Computed effective electron mass, minimum optical phonon frequency and maximum zone-centre phonon frequency without LO shift for crystals of three elements

The table lists the effective electron mass, minimum optical phonon frequency and maximum zone-centre phonon frequency without LO shift of 6 crystals of three elements, which we calculate with PBE+D4 in VASP.

```
crystal         structure  electron mass (mₑ)  min. optical phonon at Γ (cm⁻¹)  max. phonon at Γ, no LO shift (cm⁻¹)
KAgI2               P-3m1                0.25                             51.3                                 137.4
In2SeS              P-6m2                0.10                             20.4                                 273.4
CsCdF3   cubic perovskite                0.41                             77.5                                 358.4
RbCdF3   cubic perovskite                0.43                             60.0                                 398.1
KCdF3    cubic perovskite                0.45                            −29.8                                 420.5
AgHF2                R-3m                0.57                            107.7                                1462.1
```

AgHF2 has the largest effective electron mass in the table (0.57 mₑ), and In2SeS has the smallest effective electron mass (0.10 mₑ). The data show a broad trend in which the maximum zone-centre phonon frequency without LO shift is higher where the effective electron mass is larger. The tendency does not hold for KAgI2 and In2SeS. With an effective electron mass of 0.25 mₑ, KAgI2 exceeds In2SeS (0.10 mₑ) in this respect, but its maximum zone-centre phonon frequency without LO shift of 137.4 cm⁻¹ is lower than that of In2SeS, which is 273.4 cm⁻¹. In the series KCdF3 0.45 mₑ, RbCdF3 0.43 mₑ, CsCdF3 0.41 mₑ, where only one element moves down its group, the effective electron mass falls at every step.

A negative frequency in this table stands for an imaginary mode and indicates that the crystal is not stable in the structure considered.